MACE calculations with MACE-MPA-0+D3(BJ) provided the distance to the site's neighbours and change in volume per atom of the 19 germanium-doped crystals in the table.

<table>
<tr><th>crystal</th><th>crystal structure</th><th>defect</th><th>mean distance to neighbours (Å)</th><th>change in volume (%)</th></tr>
<tr><td>SiO2</td><td>P1</td><td>Ge-doped, cell of 24 atoms</td><td>1.7601</td><td>0.06</td></tr>
<tr><td>SbPO4</td><td>P2_1/m</td><td>Ge-doped, cell of 24 atoms</td><td>1.7623</td><td>0.43</td></tr>
<tr><td>Si2N2O</td><td>Cmc2_1</td><td>Ge-doped, cell of 30 atoms</td><td>1.8096</td><td>1.31</td></tr>
<tr><td>MgSiO3</td><td>Imm2</td><td>Ge-doped, cell of 30 atoms</td><td>1.8909</td><td>2.11</td></tr>
<tr><td>Sr2NbAlO6</td><td>Fm-3m</td><td>Ge-doped, cell of 40 atoms</td><td>1.8967</td><td>0.47</td></tr>
<tr><td>LiZnPS4</td><td>I-4</td><td>Ge-doped, cell of 35 atoms</td><td>2.2147</td><td>1.94</td></tr>
<tr><td>Zn2AlCuS4</td><td>I-42m</td><td>Ge-doped, cell of 40 atoms</td><td>2.2790</td><td>0.02</td></tr>
<tr><td>FeAg2SnS4</td><td>Fmm2</td><td>Ge-doped, cell of 32 atoms</td><td>2.2896</td><td>-1.63</td></tr>
<tr><td>BiPO5</td><td>Cc</td><td>Ge-doped, cell of 42 atoms</td><td>2.3518</td><td>-0.56</td></tr>
<tr><td>GaP</td><td>R-3m</td><td>Ge-doped, cell of 52 atoms</td><td>2.3928</td><td>-0.26</td></tr>
<tr><td>Al3As2P</td><td>Imm2</td><td>Ge-doped, cell of 30 atoms</td><td>2.4186</td><td>-0.53</td></tr>
<tr><td>AlGa2SbP2</td><td>P3m1</td><td>Ge-doped, cell of 24 atoms</td><td>2.4239</td><td>0.92</td></tr>
<tr><td>Sb2S3</td><td>C2/m</td><td>Ge-doped, cell of 30 atoms</td><td>2.4311</td><td>-2.67</td></tr>
<tr><td>SnS2</td><td>CdI2 type</td><td>Ge-doped, cell of 27 atoms</td><td>2.4608</td><td>-1.03</td></tr>
<tr><td>Ga3InTeSe3</td><td>P1</td><td>Ge-doped, cell of 32 atoms</td><td>2.5101</td><td>0.21</td></tr>
<tr><td>Ga8Te2Se3S3</td><td>P3m1</td><td>Ge-doped, cell of 48 atoms</td><td>2.5980</td><td>-0.01</td></tr>
<tr><td>GaTlTeSe</td><td>P-6m2</td><td>Ge-doped, cell of 32 atoms</td><td>2.6547</td><td>-0.33</td></tr>
<tr><td>AlGaIn2Sb4</td><td>P-4m2</td><td>Ge-doped, cell of 32 atoms</td><td>2.7069</td><td>0.37</td></tr>
<tr><td>Ca2NCl</td><td>R-3m</td><td>Ge-doped, cell of 28 atoms</td><td>2.7203</td><td>6.22</td></tr>
</table>

For these crystals, the change in volume per atom and the distance to the site's neighbours appear unrelated.